This memo collects calculated lattice parameter a and formation energy for 11 crystals of space group Cmm2. The calculations were run with PET-OMat-S+D3(BJ) in UPET 0.3.1.

```
crystal	a (Å)	formation energy (eV/atom)
MgCdB4H16	8.20	-0.12
Ga2In2SbP3	8.19	-0.17
AlGaIn2As2P2	8.12	-0.28
TaCu3Te2Se2	7.99	-0.29
TaCu3Se2S2	7.64	-0.52
In5CuSe4S4	7.95	-0.54
InB7N8	5.32	-0.81
ScB7N8	5.31	-1.02
AlB7N8	5.19	-1.17
Ti3SnN4Cl4	6.68	-1.34
HfTi3N4Cl4	6.62	-1.80
```

In most cases, a higher formation energy goes together with a larger lattice parameter a. Comparing InB7N8 with Ti3SnN4Cl4 shows an exception. The formation energy of InB7N8 is higher (-0.81 eV/atom against -1.34 eV/atom), while its lattice parameter a is smaller (5.32 Å against 6.68 Å). The lattice parameter a ranges from 5.19 Å for AlB7N8 to 8.20 Å for MgCdB4H16. The mean lattice parameter a is 5.82 Å for the 5 crystals that contain nitrogen, and 8.02 Å for all the others.